The table below lists the elastic constant C12, Poisson's ratio, mean nearest-neighbour distance and Debye temperature of 11 crystals with the Heusler structure that contain cobalt, as calculated with r2SCAN in VASP.

```
crystal  C12 (GPa)  Poisson's ratio  mean nearest-neighbour distance (Å)  elastic Debye temperature (K)
ZrCo2Sn        115            0.271                                 2.71                         418.20
ZrGaCo2        127            0.297                                 2.61                         429.95
TiCo2Sn        128            0.274                                 2.62                         452.13
FeCo2Pb        132            0.339                                 2.63                         313.41
MnCo2Sb        141            0.290                                 2.59                         435.63
MnGaCo2        152            0.273                                 2.46                         495.07
AlGaCo2        156            0.272                                 2.45                         548.23
GaFeCo2        162            0.280                                 2.45                         504.72
MnCo2Ge        164            0.284                                 2.46                         510.40
FeCo2Ge        166            0.291                                 2.47                         500.31
MnCo2Si        178            0.270                                 2.42                         613.20
```

Of the crystals in the table, ZrCo2Sn has the largest mean nearest-neighbour distance, at 2.71 Å, and MnCo2Si has the smallest, at 2.42 Å. In general, crystals with a higher Debye temperature have a smaller mean nearest-neighbour distance, although the relation is not strict. One exception is ZrCo2Sn, compared with FeCo2Pb. Although the Debye temperature of ZrCo2Sn is higher (418.20 K against 313.41 K), its mean nearest-neighbour distance (2.71 Å) is larger than that of FeCo2Pb (2.63 Å).